For 7 films that contain oxygen, I ran PBEsol+U calculations in SIESTA and collected the band gap and electron affinity in the table below. Before these calculations, the structures had been relaxed with PBEsol.

| crystal | crystal structure | film | band gap (eV) | electron affinity (eV) |
|---|---|---|---|---|
| AlCuO2(100) | Pna2_1 | 13.0 Å | 1.1 | 4.202 |
| Cu2O(111) | Pn-3m | 7.3 Å | 0.9 | 4.263 |
| TiO2(001) | I4_1/amd | 7.2 Å | 1.8 | 4.046 |
| TiSnO4(100) | Pmn2_1 | 4.6 Å | 1.7 | 4.197 |
| AlInCu2O4(11-20) | P-3m1 | 7.7 Å | 0.6 | 4.244 |
| ScInCu2O4(010) | C2/m | 6.5 Å | 1.1 | 3.685 |
| Li2MnO2(0001) | P-3m1 | 5.2 Å | 1.7 | 0.796 |

The electron affinity and the band gap tend to move in opposite directions in this table. TiSnO4(100) has a larger electron affinity than ScInCu2O4(010) (4.197 eV vs. 3.685 eV), yet the band gap of TiSnO4(100) is larger: 1.7 eV vs. 1.1 eV. TiO2(001) has the largest band gap in the table at 1.8 eV, and AlInCu2O4(11-20) the smallest band gap at 0.6 eV.